## Density and volume per atom across a set of crystals that contain oxygen

Here we look at 8 crystals that contain oxygen. For each one, the table gives the density and volume per atom, calculated with MS-PBEl using VASP 6.6.1.

```
crystal	density (g/cm³)	volume per atom (Å³)
AlGa2Au3O6 (C2/m)	9.9	11.885
AlGa2Cu3O6 (C2/m)	5.8	10.843
AlGa2Ag3O6 (C2/m)	6.8	11.910
ZrTiO4 (I-4m2)	4.3	13.115
SiO2 (Pa-3)	4.5	7.439
Sc2TaNbO8 (Immm)	5.6	12.153
LiAlO2 (R3m)	2.6	10.379
ZrO2 (P4_2/nmc)	5.9	11.543
```

Sorting the crystals by density does not bring any order into the volume per atom. In this table, the two properties are not clearly related. Let us recall how density is found. We take the mean atomic mass in u, divide it by the volume per atom in Å³, and multiply by 1.6605. The result is the density in g/cm³. We might expect a steady trend when one element moves down its group. In AlGa2Cu3O6 10.843 Å³, AlGa2Ag3O6 11.910 Å³, AlGa2Au3O6 11.885 Å³, however, the volume per atom goes up at some steps and down at others.